Summary of defect formation energy and outward shift of the neighbours for point defects in crystals that contain lithium

Listed here are 9 point defects in crystals that contain lithium with their defect formation energy and outward shift of the neighbours, all calculated at the PBEsol level using VASP 6.6.1.

<table>
<tr><th>crystal</th><th>crystal structure</th><th>defect</th><th>defect formation energy (eV)</th><th>mean outward shift of neighbours (Å)</th></tr>
<tr><td>Li2NbBiO6</td><td>R3</td><td>Nb-on-Bi antisite, cell of 40 atoms</td><td>−7.305</td><td>−0.118</td></tr>
<tr><td>LiSbS3</td><td>R3c</td><td>S vacancy, cell of 29 atoms</td><td>0.016</td><td>0.108</td></tr>
<tr><td>Li3Cd</td><td>Fm-3m</td><td>Cd-on-Li antisite (next to 8 Li), cell of 32 atoms</td><td>0.337</td><td>−0.017</td></tr>
<tr><td>LiFeP</td><td>P4/nmm</td><td>Fe-on-Li antisite, cell of 24 atoms</td><td>1.460</td><td>−0.023</td></tr>
<tr><td>LiSbS2</td><td>I4_1/amd</td><td>S vacancy, cell of 31 atoms</td><td>1.572</td><td>0.029</td></tr>
<tr><td>LiO</td><td>P-62m</td><td>Li vacancy (site 1 of 2), cell of 35 atoms</td><td>3.272</td><td>0.062</td></tr>
<tr><td>Na6LiAgS4</td><td>C2/m</td><td>S vacancy (next to 1 Ag), cell of 23 atoms</td><td>3.339</td><td>−0.385</td></tr>
<tr><td>Li12WMoN8</td><td>P-4m2</td><td>N vacancy (next to 6 Li and 1 Mo), cell of 43 atoms</td><td>3.722</td><td>0.095</td></tr>
<tr><td>Li3ClO</td><td>Pm-3m</td><td>O vacancy, cell of 39 atoms</td><td>6.826</td><td>0.065</td></tr>
</table>

Knowing the defect formation energy of a crystal here says little about its outward shift of the neighbours. The outward shift of the neighbours ranges from −0.385 Å for the S vacancy in Na6LiAgS4 to 0.108 Å for the S vacancy in LiSbS3. Defect energies refer to neutral defects, with atoms exchanged with the pure elements.